For 9 crystals that contain platinum, we calculated net spin moments per atom with PBEsol, using CP2K. The results are given in the following table. These calculations start from structures that had previously been relaxed with PBE. Only the mean atomic mass is not a calculated quantity here. It is fixed by the formula.

```
crystal      structure  mean atomic mass (u)  net moment per atom (μB)
MnPt3       Cu3Au type                160.04                      1.07
MnPt            P4/mmm                125.01                      2.22
CoCuPt            I4mm                105.85                      0.74
Ni3Pt       Cu3Au type                 92.79                      0.62
Al2Co2Pt        I4/mmm                 73.38                      0.53
Mn6Ni5Pt          P2/m                 68.18                      2.23
Al3CoNiPt         C2/m                 65.61                      0.08
Cs4CrPtF12        R-3m                 55.93                      0.11
K4CrPtF12         R-3m                 35.08                      0.11
```

There is a general tendency for the mean atomic mass to be higher in crystals whose net spin moment per atom is larger. Against this trend, Mn6Ni5Pt has a larger net spin moment per atom than CoCuPt (2.23 μB versus 0.74 μB), and still the mean atomic mass of Mn6Ni5Pt is lower: 68.18 u against 105.85 u. The 3 crystals that contain manganese have a mean net spin moment per atom of 1.84 μB, the others one of 0.36 μB.